Crystals with the rutile structure: computed lattice parameter a and Drude plasma energy

Below you will find lattice parameter a and Drude plasma energy of 8 crystals with the rutile structure. The numbers come from PBE calculations run in VASP.

```
crystal   a (Å)  Drude plasma energy (eV)
V2N      4.7361                      4.12
IrS2     5.3731                      3.71
RhO2     4.5278                      3.58
IrO2     4.5388                      3.75
Zr2N     5.4230                      3.93
IrSe2    5.6909                      4.08
RuO2     4.5239                      3.47
Ti2N     4.9544                      3.78
```

- Sorting by lattice parameter a mostly sorts by Drude plasma energy as well: crystals with a larger lattice parameter a generally show a higher Drude plasma energy.
- The trend breaks for IrS2 and V2N. With 5.3731 Å against 4.7361 Å, the lattice parameter a of IrS2 is larger, while its Drude plasma energy of 3.71 eV is lower than the 4.12 eV of V2N.
- Crystals that contain oxygen (3 of them) average 3.60 eV in Drude plasma energy, compared with 3.92 eV for the remainder.